### Crystals that contain bismuth and their computed mean nearest-neighbour distance and density

We computed mean nearest-neighbour distance and density with PBE in SIESTA 5.4.2 for 8 crystals that contain bismuth, and the table gives the results. The mean atomic mass in the table is not a calculated result: it follows directly from the chemical formula.

| crystal | structure | mean atomic mass (u) | mean nearest-neighbour distance (Å) | density (g/cm³) |
|---|---|---|---|---|
| Al4In4BiAs7 | Imm2 | 81.29 | 2.575 | 4.834 |
| Al2Ga3BiAs4 | R3m | 77.18 | 2.529 | 4.951 |
| LiBiS2 | P4/mmm | 70.01 | 2.738 | 5.228 |
| TlBiS2 | R-3m | 119.37 | 2.975 | 7.010 |
| Tl2BiSbTe4 | C2/m | 156.24 | 3.225 | 7.185 |
| Mg2TaBiN4 | I-4m2 | 61.82 | 2.220 | 8.129 |
| BaSrBi5Sb | P4/mmm | 173.95 | 3.555 | 8.683 |
| BaSrBi6 | P4/mmm | 184.85 | 3.599 | 9.095 |

The mean nearest-neighbour distance runs from 2.220 Å for Mg2TaBiN4 up to 3.599 Å for BaSrBi6. As a rule, crystals with a larger mean nearest-neighbour distance here also have a higher mean atomic mass, though not every pair follows it. The tendency does not hold for LiBiS2 and Al4In4BiAs7. The mean nearest-neighbour distance is 2.738 Å for LiBiS2 and 2.575 Å for Al4In4BiAs7, while the mean atomic mass is 70.01 u and 81.29 u respectively, so the mean atomic mass of LiBiS2 is lower.